# Comparing change in volume per atom and distance to the site's neighbours among point defects in crystals that contain silicon

Here we look at 18 point defects in crystals that contain silicon. Their change in volume per atom and distance to the site's neighbours, as listed below, are results of calculations with HSEsol, performed in the unnamed plane-wave code.

```
crystal,crystal structure,defect,change in volume (%),mean distance to neighbours (Å)
Ag2HgSiS4,I-42m,"Ga-doped, cell of 32 atoms",-0.488,2.4627
Zr5Si3,P6_3/mcm,"Al-doped, cell of 48 atoms",0.524,2.9254
NbWSi2C4,P3m1,"B-doped, cell of 32 atoms",0.876,2.0851
NiSi2,fluorite,"Be-doped, cell of 24 atoms",0.577,2.3172
Hf5Si3,P6_3/mcm,"Sb-doped, cell of 32 atoms",1.429,2.9420
FeCo2Si,Heusler,"Cu-doped, cell of 32 atoms",0.386,2.4286
PtSi,Pnma,6.25% Zr,1.307,2.7382
SiC,R3m,3.12% Se,2.195,2.2974
SiO2,Ibam,"H-doped, cell of 54 atoms",3.779,1.7959
AlCo2Si2,P-3m1,"Cu-doped, cell of 30 atoms",1.153,2.4842
BaSi2,Pnma,3.12% F,-0.583,2.5559
CdSiP2,I-42d,"Bi-doped, cell of 40 atoms",1.224,2.7395
Pd2Si,P-62m,"Li-doped, cell of 27 atoms",-0.626,2.4992
Y2Si2O7,C2/m,16.7% Sc,-2.309,2.1106
WSi2,I4/mmm,"Na-doped, cell of 48 atoms",0.908,2.6460
Pt2Si,I4/mmm,"Zn-doped, cell of 24 atoms",0.389,2.6821
CoSi2,fluorite,"Cr-doped, cell of 24 atoms",1.169,2.4178
Si,Cmcm,"Co-doped, cell of 60 atoms",-0.259,2.3015
```

We find no clear connection between change in volume per atom and distance to the site's neighbours among these crystals. Among these crystals, the distance to the site's neighbours is largest for Sb-doped Hf5Si3 and smallest for H-doped SiO2, with values of 2.9420 Å and 1.7959 Å respectively.